# Computed electron affinity and surface energy: films that contain zinc

The electron affinity and surface energy shown here for 18 films that contain zinc are calculated values. VASP 6.6.1 was used, with r2SCAN as the method.

| crystal | crystal structure | film | electron affinity (eV) | surface energy (J/m²) |
|---|---|---|---|---|
| Mg4ZnO5(100) | C2/m | 4.3 Å | 3.67 | 3.31 |
| MgZn2O3(010) | Imm2 | 14.5 Å | 4.20 | 1.18 |
| ZnSi2SnO6(001) | C2/c | 7.7 Å | 3.20 | 0.84 |
| SrZnAsF(100) | P4/nmm | 8.1 Å | 2.29 | 0.76 |
| Zn3SO2(110) | Cmc2_1 | 15.3 Å | 4.49 | 0.72 |
| ZnGa2S4(101) | I-42m | 4.7 Å | 3.98 | 0.62 |
| CaZnF4(001) | I4_1/a | 5.5 Å | 2.68 | 0.59 |
| Zn3SeS2(010) | Imm2 | 11.6 Å | 3.49 | 0.54 |
| ZnIn2Se4(101) | I-42m | 15.3 Å | 4.74 | 0.51 |
| Zn2CdS3(110) | Cmc2_1 | 11.7 Å | 3.67 | 0.47 |
| CdZnS2(11-20) | R3m | 9.9 Å | 3.87 | 0.43 |
| Zn2CdSeS2(11-20) | P3m1 | 5.9 Å | 3.67 | 0.40 |
| Zn5TeSe2S2(100) | Imm2 | 8.0 Å | 3.47 | 0.40 |
| ZnTe(110) | zinc blende | 13.1 Å | 3.26 | 0.32 |
| Zn2CdHg3Se3S3(10-10) | P31m | 6.2 Å | 4.11 | 0.28 |
| ZnCd2Te2Se(010) | Imm2 | 4.4 Å | 3.58 | 0.26 |
| Zn2TeSe(11-20) | P3m1 | 4.2 Å | 2.84 | 0.24 |
| ZnCdHgTe3(11-20) | P3m1 | 6.7 Å | 3.78 | 0.23 |

- Of all crystals in the table, ZnCdHgTe3(11-20) has the lowest surface energy (0.23 J/m²) and Mg4ZnO5(100) the highest (3.31 J/m²).
- In this table, electron affinity and surface energy do not appear to be related in any clear way.
- Among the listed crystals, 4 contain oxygen. Their mean surface energy is 1.51 J/m², against 0.43 J/m² for the others.